For 13 point defects in crystals that contain molybdenum, the maximum shift of a host atom, outward shift of the neighbours and maximum gap near the Fermi level listed here were obtained from calculations with r2SCAN+rVV10, carried out in VASP.

| crystal | crystal structure | defect | max. shift of a host atom (Å) | mean outward shift of neighbours (Å) | max. gap near the Fermi level (eV) |
|---|---|---|---|---|---|
| WMo3Te6Se2 | Pm | Te-on-Se antisite (next to 1 Mo and 2 W), cell of 24 atoms | 0.054 | 0.047 | 0.863 |
| W2Mo2Te5Se3 | P3m1 | W-on-Mo antisite (site 1 of 2), cell of 36 atoms | 0.010 | -0.001 | 0.683 |
| TaReMo2S8 | Pmm2 | S vacancy (site 2 of 4), cell of 23 atoms | 0.044 | -0.030 | 0.511 |
| MoSe2 | P6_3/mmc | Mo vacancy, cell of 23 atoms | 0.038 | -0.037 | 0.281 |
| W3MoS8 | Pmm2 | Mo-on-S antisite (site 2 of 4), cell of 24 atoms | 0.057 | -0.040 | 0.225 |
| MoS2 | P6_3/mmc | Mo-on-S antisite, cell of 24 atoms | 0.068 | -0.041 | 0.220 |
| Mo2TeS3 | P3m1 | Te vacancy, cell of 23 atoms | 0.089 | -0.067 | 0.226 |
| WMo3Te8 | Imm2 | Te vacancy (site 3 of 4), cell of 23 atoms | 0.089 | -0.074 | 0.201 |
| Mo4Te5Se3 | Pm | Te vacancy (site 5 of 5), cell of 23 atoms | 0.152 | -0.079 | 0.295 |
| MoTeSe | Cm | Te vacancy (site 1 of 4), cell of 23 atoms | 0.151 | -0.082 | 0.339 |
| Mo2TeSe3 | P3m1 | Mo-on-Se antisite (site 2 of 3), cell of 24 atoms | 0.117 | -0.114 | 0.520 |
| WMoSe4 | C2/m | W-on-Se antisite (site 4 of 4), cell of 24 atoms | 0.137 | -0.135 | 0.647 |
| WMoTeSe3 | P3m1 | W-on-Se antisite (site 3 of 3), cell of 24 atoms | 0.143 | -0.143 | 0.635 |

A tendency is apparent: the outward shift of the neighbours is mostly smaller in those crystals where the maximum shift of a host atom is larger. Compare the Te vacancy in Mo4Te5Se3 and the W-on-Se antisite in WMoSe4: the maximum shift of a host atom is larger for the Te vacancy in Mo4Te5Se3 (0.152 Å against 0.137 Å), whereas the outward shift of the neighbours of the Te vacancy in Mo4Te5Se3 is larger (-0.079 Å against -0.135 Å). This does not follow the tendency. Of the crystals in the table, the Te vacancy in Mo4Te5Se3 has the largest maximum shift of a host atom, at 0.152 Å, and the W-on-Mo antisite in W2Mo2Te5Se3 the smallest, at 0.010 Å.